### Crystals of space group P3m1: computed densities of states near the Fermi level

For 10 crystals of space group P3m1, the densities of states near the Fermi level were obtained from SCAN calculations carried out in VASP, and the results are compiled below. The geometries used here were obtained from an earlier relaxation with PBEsol. The values of the mean atomic mass are derived from the composition alone and are not results of the calculations.

\begin{tabular}{lrr}
\hline
crystal & DOS within 0.2 eV of the Fermi level (states/eV per atom) & mean atomic mass (u) \\
\hline
Al3CoCu & 0.25 & 41 \\
TaSi2C3 & 0.35 & 46 \\
AlGaAsN & 0.09 & 46 \\
InBP2 & 0.08 & 47 \\
TaCr3CN3 & 0.38 & 49 \\
Mn2Fe3Co & 1.22 & 56 \\
In2PN & 0.10 & 69 \\
InBAs2 & 0.14 & 69 \\
InBSb2 & 0.24 & 92 \\
InAuSe2 & 0.17 & 117 \\
\hline
\end{tabular}

The upper end of the density of states near the Fermi level range is occupied by Mn2Fe3Co (1.22 states/eV per atom) and the lower end by InBP2 (0.08 states/eV per atom). The mean atomic mass and the density of states near the Fermi level of the listed crystals do not appear to be correlated in any clear way. Averaged over the 5 crystals that contain indium, the density of states near the Fermi level amounts to 0.15 states/eV per atom. The average over the rest of the table is 0.46 states/eV per atom.